In the table below, 9 crystals of space group P-4m2 are listed together with their effective hole mass and elastic constant C44, which were calculated with PBE using VASP.

| crystal | hole mass (mₑ) | C44 (GPa) |
|---|---|---|
| Cu3Ag3N2 | 0.273 | 10 |
| AlInP2 | 0.244 | 49 |
| YInN2 | 1.023 | 45 |
| Al3GaSb2P2 | 0.197 | 44 |
| AlGaIn2P4 | 0.199 | 50 |
| Al3Sb2As | 0.172 | 40 |
| GaBAs2 | 0.145 | 76 |
| Al4AsP3 | 0.336 | 58 |
| B2PN | 0.277 | 240 |

Of the crystals listed, YInN2 has the largest effective hole mass, at 1.023 mₑ, and GaBAs2 the smallest, at 0.145 mₑ. No consistent connection is found between the effective hole mass and the elastic constant C44 of the crystals listed.